The table lists mean nearest-neighbour distance and ionisation energy for 9 films with (11-20) faces, calculated with PBE in VASP 6.6.1.

```
crystal	crystal structure	film	mean nearest-neighbour distance (Å)	ionisation energy (eV)
ScAlN2(11-20)	R-3m	7.6 Å	2.022	3.7
GaInCu2O4(11-20)	P-3m1	6.4 Å	1.889	4.9
ScCuS2(11-20)	P3m1	9.4 Å	2.330	4.9
In2AsN(11-20)	P3m1	3.9 Å	2.207	5.0
In5As3P2(11-20)	R3m	6.5 Å	2.606	5.0
AlInAsP(11-20)	P3m1	10.3 Å	2.455	5.2
AlAs(11-20)	wurtzite	16.2 Å	2.461	5.3
Cd3Te2Se(11-20)	P3m1	6.9 Å	2.731	5.4
RbLaCl4(11-20)	R-3m	7.6 Å	2.879	7.1
```

On the whole, mean nearest-neighbour distance follows ionisation energy. Entries with a higher ionisation energy mostly show a larger mean nearest-neighbour distance. Compare AlInAsP(11-20) (ionisation energy 5.2 eV, mean nearest-neighbour distance 2.455 Å) with In5As3P2(11-20) (ionisation energy 5.0 eV, mean nearest-neighbour distance 2.606 Å). Here the crystal with the higher ionisation energy has the smaller mean nearest-neighbour distance. Of all entries, RbLaCl4(11-20) has the highest ionisation energy, 7.1 eV, and ScAlN2(11-20) the lowest, 3.7 eV.